This entry collects the distance to the site's neighbours, substitution energy, maximum atomic spin moment and change in volume per atom of 6 germanium-doped crystals that contain cobalt. All values come from r2SCAN calculations run in the unnamed plane-wave code.

| crystal | crystal structure | defect | mean distance to neighbours (Å) | substitution energy (eV) | max. spin moment of an atom (μB) | change in volume (%) |
|---|---|---|---|---|---|---|
| GaFeCo2 | Heusler | Ge-doped, cell of 32 atoms | 2.439 | −0.004 | 2.98 | 0.039 |
| NbAlCo2 | Heusler | Ge-doped, cell of 32 atoms | 2.572 | 0.582 | 1.24 | 0.051 |
| TiAlCo2 | Heusler | Ge-doped, cell of 32 atoms | 2.511 | 0.255 | 0.91 | 0.066 |
| AlFeCo2 | Heusler | Ge-doped, cell of 32 atoms | 2.440 | 0.474 | 2.98 | 0.225 |
| FeCo2Si | Heusler | Ge-doped, cell of 32 atoms | 2.460 | 0.875 | 3.13 | 0.747 |
| Co | hcp | Ge-doped, cell of 36 atoms | 2.511 | −0.016 | 1.86 | 1.087 |

There is a broad tendency for the distance to the site's neighbours to move opposite to the maximum atomic spin moment, so that a larger maximum atomic spin moment mostly comes with a smaller distance to the site's neighbours. Compare Ge-doped FeCo2Si with Ge-doped GaFeCo2. The former has the larger maximum atomic spin moment, 3.13 μB against 2.98 μB, but its distance to the site's neighbours is larger, 2.460 Å against 2.439 Å. Of the crystals in the table, Ge-doped NbAlCo2 has the largest distance to the site's neighbours, at 2.572 Å, and Ge-doped GaFeCo2 has the smallest, at 2.439 Å. Averaged over the 3 crystals that contain iron, the distance to the site's neighbours is 2.446 Å, against 2.531 Å for the rest. The energies listed are for neutral defects, with atoms exchanged against the pure elements.